For 12 crystals of space group I-42d that contain selenium, the lattice parameter c, Young's modulus and longitudinal speed of sound have been calculated with PBEsol, using GPAW 26.7.0. The results are collected in the table below.

| crystal | c (Å) | Young's modulus (GPa) | longitudinal speed of sound (km/s) |
|---|---|---|---|
| GeSe2 | 9.6424 | 28.11 | 2.65 |
| SiSe2 | 9.0770 | 37.79 | 3.28 |
| LiGaSe2 | 10.8034 | 43.23 | 3.83 |
| Cd2SeS | 11.8753 | 45.60 | 3.87 |
| AlAgSe2 | 11.0423 | 49.03 | 4.13 |
| GaAgSe2 | 11.1489 | 49.74 | 3.89 |
| AlCuSe2 | 11.0468 | 77.16 | 4.82 |
| Al2GeSe | 11.5847 | 78.19 | 5.30 |
| GaCuSe2 | 11.1170 | 78.90 | 4.48 |
| Ga2GeSe | 11.5982 | 80.01 | 4.46 |
| Ga2SiSe | 11.5123 | 84.94 | 4.95 |
| Be2SeS | 9.9825 | 144.37 | 6.96 |

In general, the higher the longitudinal speed of sound, the higher the Young's modulus, with some exceptions. This does not hold for AlCuSe2 and Ga2GeSe. The longitudinal speed of sound is 4.82 km/s for AlCuSe2 and 4.46 km/s for Ga2GeSe, while the Young's modulus is 77.16 GPa and 80.01 GPa, so the Young's modulus of AlCuSe2 is lower. Among all entries, the Young's modulus is highest for Be2SeS, with 144.37 GPa, and lowest for GeSe2, with 28.11 GPa.